The table below gives the mean nearest-neighbour distance and density of states near the Fermi level of 7 films with (111) faces that contain copper. All values were calculated with PBE in VASP.

```
crystal      crystal structure                     film  mean nearest-neighbour distance (Å)  DOS within 0.2 eV of the Fermi level (states/eV per atom)
CuAu(111)                    –   8 Å, Au at the surface                                 2.55                                                        0.3
Cu(111)                    fcc                   16.8 Å                                 2.56                                                        0.3
Cu2Au3(111)                  –  12 Å, Cu at the surface                                 2.71                                                        0.3
Cu3Ir2(111)                  –  10 Å, Ir at the surface                                 2.56                                                        0.8
Cu2Ru3(111)                  –  11 Å, Cu at the surface                                 2.65                                                        0.9
FeCu(111)                    –   8 Å, Fe at the surface                                 2.52                                                        1.0
Cu2Pt3(111)                  –  12 Å, Cu at the surface                                 2.66                                                        1.1
```

Sorting the crystals by density of states near the Fermi level does not bring the mean nearest-neighbour distance into any recognisable order.